## Table of arsenic-doped crystals with their computed maximum atomic spin moment, distance to the site's neighbours and change in volume per atom

Each row is one of 19 arsenic-doped crystals, and the columns give the maximum atomic spin moment, distance to the site's neighbours and change in volume per atom. The numbers are calculated, using r2SCAN+rVV10 as implemented in the unnamed code.

| crystal | crystal structure | defect | max. spin moment of an atom (μB) | mean distance to neighbours (Å) | change in volume (%) |
|---|---|---|---|---|---|
| WO3 | P4/nmm | As-doped, cell of 32 atoms | 0.12 | 1.7782 | -2.41 |
| PbTiO3 | P4mm | As-doped, cell of 40 atoms | 0.17 | 1.9181 | 2.01 |
| Pt2Sn3S10 | C2/m | As-doped, cell of 45 atoms | 0.33 | 2.6517 | -0.64 |
| TiZnO3 | R3c | As-doped, cell of 40 atoms | 0.33 | 2.3962 | 4.97 |
| MgO | rock salt | As-doped, cell of 54 atoms | 0.36 | 2.2557 | 2.27 |
| ZnS | P6_3mc | As-doped, cell of 32 atoms | 0.37 | 2.5581 | 2.01 |
| BaTiO3 | Amm2 | As-doped, cell of 40 atoms | 0.40 | 2.3678 | 5.39 |
| ZnGa2S4 | P-42m | As-doped, cell of 28 atoms | 0.40 | 2.4028 | 1.43 |
| ThSeO | P4/nmm | As-doped, cell of 24 atoms | 0.41 | 3.2471 | 0.33 |
| Ga2TeS2 | I4_1md | As-doped, cell of 30 atoms | 0.45 | 2.4393 | -0.74 |
| Ba2ZrO4 | I4/mmm | As-doped, cell of 35 atoms | 0.45 | 2.5687 | 5.63 |
| V2O5 | Pmmn | As-doped, cell of 28 atoms | 0.96 | 1.7218 | 4.20 |
| Ca2NiN2 | I4/mmm | As-doped, cell of 30 atoms | 1.12 | 2.1311 | 5.42 |
| Ni2SiO4 | spinel | As-doped, cell of 56 atoms | 1.68 | 1.8300 | 1.46 |
| Co | hcp | As-doped, cell of 36 atoms | 1.86 | 2.5072 | 1.15 |
| FeGe2 | I4/mcm | As-doped, cell of 24 atoms | 2.01 | 2.9115 | 0.96 |
| MnCo2Si | Heusler | As-doped, cell of 32 atoms | 3.21 | 2.4335 | 0.93 |
| BiFeO3 | R3c | As-doped, cell of 40 atoms | 3.90 | 2.1598 | 3.06 |
| MnCN2 | R-3m | As-doped, cell of 32 atoms | 4.37 | 1.7143 | 5.29 |

If you look for a relation between the maximum atomic spin moment and the change in volume per atom here, you won't find a clear one.